### Mean nearest-neighbour distance and density for a set of crystals that contain selenium

Below are 8 crystals that contain selenium with their mean nearest-neighbour distance and density. The values come from PET-MAD-S 1.6 calculations run in UPET 0.3.1. The mean atomic mass is taken from the formula of each crystal. It is not a result of the calculations.

```
crystal         structure  mean atomic mass (u)  mean nearest-neighbour distance (Å)  density (g/cm³)
NaSeCN                R3m                    32                                 1.69             2.44
AgBSe2              I-42d                    69                                 2.23             6.00
Mg3Zn6Cd3Se8S4         Cm                    65                                 2.43             4.51
RuTeSe             Pmn2_1                   103                                 2.52             8.20
TiAg4Se4            I-42m                    88                                 2.54             5.86
Ba2ZnWSe6           Fm-3m                   100                                 2.73             6.38
CsK3Se6                Cm                    72                                 2.79             3.63
InTlSe2            I4/mcm                   119                                 2.83             6.86
```

As a rule here, the density is higher in crystals whose mean atomic mass is higher. Not every crystal fits. TiAg4Se4 has the higher mean atomic mass (88 u, against 69 u for AgBSe2) but the lower density (5.86 g/cm³, against 6.00 g/cm³). The density ranges from 2.44 g/cm³ for NaSeCN to 8.20 g/cm³ for RuTeSe.